Below are the formation energy and lattice parameter a of 9 crystals with the cubic Laves structure. All values were calculated with PET-OMAD-S in UPET.

| crystal | formation energy (eV/atom) | a (Å) |
|---|---|---|
| Ru2W | 0.37 | 7.035 |
| TaRu2 | -0.07 | 7.125 |
| MgAl2 | 0.01 | 7.637 |
| RbSb2 | -0.31 | 9.128 |
| SrMg2 | -0.10 | 9.018 |
| CaAl2 | -0.34 | 7.945 |
| HfV2 | 0.03 | 7.218 |
| LaAg2 | -0.27 | 8.107 |
| SrAl2 | -0.27 | 8.192 |

The lowest formation energy in the table belonged to CaAl2 (-0.34 eV/atom), the highest to Ru2W (0.37 eV/atom). As a tendency, crystals with a higher formation energy showed a smaller lattice parameter a. SrMg2 and CaAl2 went against this. SrMg2 had the higher formation energy, -0.10 eV/atom against -0.34 eV/atom, but its lattice parameter a, 9.018 Å, was larger than the 7.945 Å of CaAl2. The formation energy varied without a steady direction along MgAl2 0.01 eV/atom, CaAl2 -0.34 eV/atom, SrAl2 -0.27 eV/atom, where only one element changed down its group.